This memo collects calculated ionisation energy, surface energy and electron affinity for 20 films that contain magnesium. The calculations were run with PBE in GPAW 26.7.0.

```
crystal          crystal structure    film  ionisation energy (eV)  surface energy (J/m²)  electron affinity (eV)
SrCa2MgPb2(100)             Pmn2_1   5.1 Å                     2.5                  0.460                   2.467
SrMg2N2(11-20)               P-3m1   5.5 Å                     3.3                  1.387                   3.167
MgAgSb(100)                 P4/nmm   4.5 Å                     3.5                  0.354                   3.503
Mg2Pb(111)            antifluorite   8.0 Å                     3.5                  0.386                   3.320
Mg3Bi2(11-20)                P-3m1   9.4 Å                     4.1                  0.408                   3.992
Sr2MgB2O6(100)                C2/m   8.0 Å                     4.4                  0.835                   1.171
Mg5CdO6(100)                  C2/m  13.9 Å                     4.4                  2.149                   3.318
MgHf2IN3(110)               P4/mmm   9.0 Å                     4.7                  0.482                   4.662
MgSnAs2(110)                 I-42d   6.5 Å                     5.1                  0.567                   4.591
Mg2ZnO3(100)                  C2/m  12.8 Å                     5.2                  0.754                   2.721
MgHf2O5(001)                  Cmcm  10.5 Å                     5.5                  1.792                   1.940
MgGeN2(010)                 Pna2_1  13.3 Å                     5.5                  1.652                   3.342
MgO(11-20)                P6_3/mmc   3.5 Å                     5.5                  1.110                   2.474
MgZnTe2(11-20)                P3m1   6.7 Å                     5.6                  0.250                   3.294
MgTe(10-10)                 P6_3mc   4.0 Å                     5.8                  0.257                   3.022
MgZnO2(11-20)                 P3m1   6.6 Å                     5.8                  1.097                   3.604
MgZn2CdO4(010)                  Cm   6.8 Å                     5.9                  1.044                   4.465
Mg3Se2S(11-20)                P3m1   8.3 Å                     6.2                  0.458                   3.389
MgNiF4(100)                   Cmmm   9.9 Å                     6.9                  0.559                   6.507
MgZnF4(100)                   Cmmm  16.8 Å                     8.9                  0.469                   4.586
```

The surface energy ranges from 0.250 J/m² for MgZnTe2(11-20) to 2.149 J/m² for Mg5CdO6(100). No consistent pattern links the electron affinity to the surface energy here. Mg5CdO6(100) and MgZnTe2(11-20) have nearly the same electron affinity (3.318 eV and 3.294 eV), yet their values of surface energy differ clearly: 2.149 J/m² and 0.250 J/m². Of the crystals in the table, 7 contain oxygen. Their mean surface energy is 1.254 J/m², while the remaining crystals average 0.591 J/m².